Calculated change in volume per atom and distance to the site's neighbours for point defects in crystals that contain rubidium

What follows is a table of 13 point defects in crystals that contain rubidium, each given with its change in volume per atom and distance to the site's neighbours. None of these figures was measured: they come from calculations with PBEsol, carried out in GPAW.

```
crystal     crystal structure                                             defect  change in volume (%)  mean distance to neighbours (Å)
RbCl                     Cmmm  12.5% Ba, −1.2% biaxial strain in the (110) plane                 0.443                            3.265
Rb2GeSe3                 C2/m                                            16.7% I                 7.239                            2.979
CsRbNaScF6              F-43m                          K-doped, cell of 40 atoms                -1.594                            3.004
Rb3Au3Sb2                R-3m                         Pb-doped, cell of 32 atoms                -0.354                            3.140
RbZn4As3               P4/mmm                         Sb-doped, cell of 32 atoms                 1.479                            2.734
Rb2S             antifluorite                                            6.25% I                 2.989                            3.646
RbAu3Se2                P-3m1                                           8.33% Sb                 0.074                            2.618
Rb2TeSe4                 C2/m                                           16.7% Nb                 3.470                            2.490
Rb3Sb                P6_3/mmc                         Sn-doped, cell of 24 atoms                 1.894                            3.958
CsRb3                   Fm-3m                          K-doped, cell of 32 atoms                -1.106                            4.746
CsRbSb2O6               Fm-3m                                             25% Sn                 1.403                            2.105
Rb2GeS3                  C2/m                                           16.7% Br                 4.651                            2.903
Rb2PbCl6                Fm-3m                         Bi-doped, cell of 36 atoms                 0.090                            2.586
```

Within this set, distance to the site's neighbours and change in volume per atom vary without an evident link. Similar distances to the site's neighbours of 2.979 Å and 3.004 Å conceal a clear difference in change in volume per atom between Rb2GeSe3 with 16.7% I and K-doped CsRbNaScF6: 7.239 % compared with -1.594 %. The distance to the site's neighbours ranges from 2.105 Å for CsRbSb2O6 with 25% Sn to 4.746 Å for K-doped CsRb3.